The table lists formation energy and density for 18 crystals that contain selenium. All values were calculated with PET-MAD-S 1.6+D3(BJ) in UPET.

```
crystal              formation energy (eV/atom)  density (g/cm³)
W4Te3Se5 (Cm)                            −0.402             9.26
ZrSn3Se8 (P-3m1)                         −0.694             5.74
TiSn3Se2S6 (Cm)                          −0.781             4.51
InSe (Pnnm)                              −0.648             6.07
ZnIn2Se4 (I-4)                           −0.752             5.42
AlIn7Se8 (Cm)                            −0.684             5.28
Mg5Zn3Te2Se6 (P1)                        −1.127             4.16
In2TeSe (Cm)                             −0.555             5.58
Bi2Sb4Te3Se6 (C2/m)                      −0.261             6.63
Cd2TeSe (R3m)                            −0.624             5.70
MgZn4SeS4 (R3m)                          −1.114             4.00
NaAuSe (P4/nmm)                          −0.406             7.21
In4Te2SeS (Pm)                           −0.557             5.49
In4Te2SeS (P3m1)                         −0.559             5.45
MgCd7Te2Se2S4 (Pm)                       −0.812             5.07
ZnBi2Se4 (R-3m)                          −0.476             7.44
Ga3TeSe2 (Cm)                            −0.591             5.18
Ga4Se3S (P3m1)                           −0.720             4.83
```

W4Te3Se5 has the highest density in the table, 9.26 g/cm³. MgZn4SeS4 has the lowest density, 4.00 g/cm³. The formation energy follows the density in most cases. A higher density tends to mean a higher formation energy. An example that breaks the trend is ZrSn3Se8, whose density of 5.74 g/cm³ is higher than the 5.45 g/cm³ of In4Te2SeS (P3m1), but whose formation energy of −0.694 eV/atom is lower than the −0.559 eV/atom of In4Te2SeS (P3m1). InSe and In4Te2SeS (Pm) also break the trend. InSe has the higher density (6.07 g/cm³ against 5.49 g/cm³), but its formation energy of −0.648 eV/atom is lower than the −0.557 eV/atom of In4Te2SeS (Pm). Mean density: 4.41 g/cm³ for the 3 crystals that contain magnesium, 5.99 g/cm³ for the rest.